## Table of maximum zone-centre phonon frequency without LO shift, density and minimum optical phonon frequency for crystals of space group P4/mmm

Included here are 18 crystals of space group P4/mmm, each with its maximum zone-centre phonon frequency without LO shift, density and minimum optical phonon frequency. The calculations were carried out in SevenNet at the SevenNet-l3i5 level.

```json
[
  {"crystal": "Mg3BN3", "max. phonon at Γ, no LO shift (cm⁻¹)": 1774.4, "density (g/cm³)": 2.74, "min. optical phonon at Γ (cm⁻¹)": 142.2},
  {"crystal": "ZrHfCd2O6", "max. phonon at Γ, no LO shift (cm⁻¹)": 801.0, "density (g/cm³)": 6.96, "min. optical phonon at Γ (cm⁻¹)": -172.7},
  {"crystal": "ReMoO6", "max. phonon at Γ, no LO shift (cm⁻¹)": 798.2, "density (g/cm³)": 5.65, "min. optical phonon at Γ (cm⁻¹)": -189.2},
  {"crystal": "ScRuBi2O6", "max. phonon at Γ, no LO shift (cm⁻¹)": 775.3, "density (g/cm³)": 8.40, "min. optical phonon at Γ (cm⁻¹)": -265.5},
  {"crystal": "TaAlGe2O6", "max. phonon at Γ, no LO shift (cm⁻¹)": 754.5, "density (g/cm³)": 6.31, "min. optical phonon at Γ (cm⁻¹)": -305.9},
  {"crystal": "ZrNbGe2O6", "max. phonon at Γ, no LO shift (cm⁻¹)": 742.4, "density (g/cm³)": 5.10, "min. optical phonon at Γ (cm⁻¹)": -270.2},
  {"crystal": "BaHf2PbO6", "max. phonon at Γ, no LO shift (cm⁻¹)": 709.7, "density (g/cm³)": 9.07, "min. optical phonon at Γ (cm⁻¹)": -79.8},
  {"crystal": "TiPb3O6", "max. phonon at Γ, no LO shift (cm⁻¹)": 680.5, "density (g/cm³)": 8.89, "min. optical phonon at Γ (cm⁻¹)": -257.6},
  {"crystal": "Ca2NbSnO6", "max. phonon at Γ, no LO shift (cm⁻¹)": 678.4, "density (g/cm³)": 4.78, "min. optical phonon at Γ (cm⁻¹)": -131.6},
  {"crystal": "La2ScTiO6", "max. phonon at Γ, no LO shift (cm⁻¹)": 662.1, "density (g/cm³)": 5.97, "min. optical phonon at Γ (cm⁻¹)": -109.0},
  {"crystal": "Ba2TaCoO6", "max. phonon at Γ, no LO shift (cm⁻¹)": 646.4, "density (g/cm³)": 7.34, "min. optical phonon at Γ (cm⁻¹)": -75.2},
  {"crystal": "Sr2NbPbO6", "max. phonon at Γ, no LO shift (cm⁻¹)": 610.5, "density (g/cm³)": 6.23, "min. optical phonon at Γ (cm⁻¹)": -155.5},
  {"crystal": "RbKHg2F6", "max. phonon at Γ, no LO shift (cm⁻¹)": 362.4, "density (g/cm³)": 5.44, "min. optical phonon at Γ (cm⁻¹)": -72.2},
  {"crystal": "La6ZnAlC2", "max. phonon at Γ, no LO shift (cm⁻¹)": 347.2, "density (g/cm³)": 5.58, "min. optical phonon at Γ (cm⁻¹)": -54.6},
  {"crystal": "FeRu", "max. phonon at Γ, no LO shift (cm⁻¹)": 303.1, "density (g/cm³)": 10.62, "min. optical phonon at Γ (cm⁻¹)": 105.7},
  {"crystal": "NiPd2Sn", "max. phonon at Γ, no LO shift (cm⁻¹)": 206.9, "density (g/cm³)": 10.42, "min. optical phonon at Γ (cm⁻¹)": 96.0},
  {"crystal": "Sr2SbCl", "max. phonon at Γ, no LO shift (cm⁻¹)": 185.3, "density (g/cm³)": 3.97, "min. optical phonon at Γ (cm⁻¹)": 17.2},
  {"crystal": "NaSb", "max. phonon at Γ, no LO shift (cm⁻¹)": 142.3, "density (g/cm³)": 4.55, "min. optical phonon at Γ (cm⁻¹)": 88.3}
]
```

Across the set, density ranges from 2.74 g/cm³ for Mg3BN3 to 10.62 g/cm³ for FeRu. There is no discernible trend connecting minimum optical phonon frequency with density in this set. For ScRuBi2O6 and ZrNbGe2O6, the minimum optical phonon frequency is much the same, -265.5 cm⁻¹ as against -270.2 cm⁻¹. The density is not: 8.40 g/cm³ for ScRuBi2O6 and 5.10 g/cm³ for ZrNbGe2O6. In the phonon frequency table, a negative entry stands for an imaginary frequency. Such a frequency means that the structure is unstable in the form given.